Table of change in volume per atom and distance to the site's neighbours for mercury-doped crystals

The data cover 12 mercury-doped crystals. For each one the table gives the change in volume per atom and distance to the site's neighbours. We calculated them with PET-OMat-S, using UPET 0.3.1.

```
crystal	crystal structure	defect	change in volume (%)	mean distance to neighbours (Å)
TiNbAlC	P-6m2	Hg-doped, cell of 32 atoms	0.8	3.0204
InAg3O2	R-3m	Hg-doped, cell of 24 atoms	0.0	2.7604
TiZnCdSe4	I-4	Hg-doped, −3% biaxial strain in the (001) plane, cell of 35 atoms	0.0	2.6900
GaAlAs2	R3m	Hg-doped, cell of 28 atoms	1.5	2.6336
AlGa2As3	P3m1	Hg-doped, cell of 36 atoms	1.2	2.6293
CdP2	Pna2_1	Hg-doped, cell of 24 atoms	-0.1	2.6152
Cu2ZnSnS4	I-4	Hg-doped, cell of 32 atoms	3.1	2.5667
AlGaIn2P4	P-4m2	Hg-doped, cell of 32 atoms	1.5	2.5565
VAlO4	I-4m2	Hg-doped, cell of 30 atoms	10.6	2.3912
AlGaIn2N4	I-4	Hg-doped, cell of 32 atoms	2.7	2.2721
Al3Ga5N8	P3m1	Hg-doped, cell of 48 atoms	1.9	2.2359
MgAl2O4	R3m	Hg-doped, cell of 28 atoms	5.8	2.1787
```

Hg-doped VAlO4 has the largest change in volume per atom in the table, 10.6 %. Hg-doped CdP2 has the smallest change in volume per atom, -0.1 %. As a rule of thumb, a larger change in volume per atom comes with a smaller distance to the site's neighbours in this table. Some crystals do not follow it. Hg-doped TiNbAlC is an exception. Its change in volume per atom is larger than that of Hg-doped CdP2 (0.8 % against -0.1 %). Yet its distance to the site's neighbours is larger: 3.0204 Å against 2.6152 Å. For the 3 crystals that contain oxygen, the change in volume per atom averages 5.5 %. For the remaining crystals it averages 1.4 %.